We now look at 13 films that contain sulfur. Their ionisation energy, electron affinity and band gap, as given below, come from rev-vdW-DF2 calculations carried out in CP2K 2026.2. All structures had first been relaxed with PBEsol, and the calculations were then done on those structures.

| crystal | crystal structure | film | ionisation energy (eV) | electron affinity (eV) | band gap (eV) |
|---|---|---|---|---|---|
| BaCu2S2(100) | I4/mmm | 7.7 Å | 3.921 | 3.50 | 0.4 |
| BaS2(010) | C2/c | 9.4 Å | 4.582 | 2.88 | 1.7 |
| Pb3SeS2(11-20) | P-3m1 | 4.2 Å | 4.754 | 3.18 | 1.6 |
| CsCSN(100) | Pnma | 4.0 Å | 5.673 | 1.76 | 3.9 |
| ZnCd2SeS2(100) | I-4m2 | 4.1 Å | 5.733 | 3.80 | 1.9 |
| Cd5TeSe2S2(100) | Imm2 | 4.3 Å | 5.840 | 3.84 | 2.0 |
| GaInS2(100) | Pmn2_1 | 7.5 Å | 5.883 | 4.55 | 1.3 |
| Zn3CdHgS5(11-20) | R3m | 5.9 Å | 5.894 | 4.11 | 1.8 |
| Cd2SeS(11-20) | R3m | 4.2 Å | 5.955 | 3.97 | 2.0 |
| Zn3Hg2S5(11-20) | R3m | 7.8 Å | 5.997 | 4.51 | 1.5 |
| Ga2SeS2(010) | Cc | 9.8 Å | 6.083 | 4.67 | 1.4 |
| HfSnS4(110) | Imma | 5.1 Å | 6.110 | 5.07 | 1.0 |
| GeS2(110) | I-42d | 5.9 Å | 6.321 | 4.43 | 1.9 |

For the electron affinity, the two extremes are HfSnS4(110), at 5.07 eV, and CsCSN(100), at 1.76 eV. Crystals with a higher ionisation energy mostly have a larger electron affinity as well, although this is a tendency rather than a strict rule. Not every pair follows this. Although CsCSN(100) has a higher ionisation energy than BaCu2S2(100) (5.673 eV against 3.921 eV), its electron affinity is smaller (1.76 eV against 3.50 eV). The ionisation energy of CsCSN(100) (5.673 eV) is close to that of ZnCd2SeS2(100) (5.733 eV). Their electron affinity, however, is quite different, 1.76 eV for CsCSN(100) and 3.80 eV for ZnCd2SeS2(100).